### Crystals of space group P-3m1: degree of spin polarisation near the Fermi level, maximum atomic spin moment and mean nearest-neighbour distance

Here you find calculated degree of spin polarisation near the Fermi level, maximum atomic spin moment and mean nearest-neighbour distance for 7 crystals of space group P-3m1. The method is r2SCAN+rVV10, and the program is the unnamed code.

```
crystal    degree of spin polarisation (%)  max. spin moment of an atom (μB)  mean nearest-neighbour distance (Å)
Ga2CoS4                                100                              1.07                               2.2683
Ga2Fe2O5                                86                              3.67                               1.9325
CrGa2S4                                 77                              3.49                               2.2962
VSnSe4                                  74                              1.42                               2.6121
Ga2Fe2Te5                               63                              3.35                               2.6532
CrTe2                                   30                              2.96                               2.6978
BaEuSi4                                 29                              6.74                               2.6543
```

Crystals with a higher degree of spin polarisation near the Fermi level tend to have a smaller mean nearest-neighbour distance. Not all crystals follow it. Ga2CoS4 has a higher degree of spin polarisation near the Fermi level than Ga2Fe2O5, 100 % versus 86 %. Its mean nearest-neighbour distance, however, is larger: 2.2683 Å versus 1.9325 Å.